For 11 crystals of four elements, the table gives the density and band gap. These are calculated values, obtained with BLYP in Quantum ESPRESSO. Keep in mind that the mean atomic mass is simply worked out from the formula and is not an output of the calculations.

| crystal | structure | density (g/cm³) | mean atomic mass (u) | band gap (eV) |
|---|---|---|---|---|
| NaScTeS | R3m | 3.660 | 57 | 0.8 |
| ZnCd3SeS3 | P3m1 | 4.448 | 72 | 0.8 |
| LaNbSi2O8 | I-4m2 | 4.601 | 35 | 2.2 |
| Mg2HfTiO6 | Fm-3m | 4.852 | 37 | 1.2 |
| ScGaCu2O4 | P-3m1 | 5.008 | 38 | 0.8 |
| Cd3HgSeS3 | P3m1 | 5.109 | 89 | 0.0 |
| LaNbGe2O8 | I-4m2 | 5.175 | 42 | 2.4 |
| AlGaCu2O4 | P-3m1 | 5.336 | 36 | 1.2 |
| GaInCu2O4 | P-3m1 | 5.881 | 47 | 0.3 |
| BaSrHf2O6 | I-42m | 7.561 | 68 | 3.9 |
| HfTi2CN2 | P-3m1 | 7.895 | 52 | 0.0 |

The density does not appear to depend in any clear way on the band gap for these crystals. At 7.895 g/cm³, HfTi2CN2 tops the table in density, while NaScTeS sits at the bottom with 3.660 g/cm³. For the 3 entries that contain hafnium, the density averages 6.769 g/cm³. For all other entries the average is 4.902 g/cm³.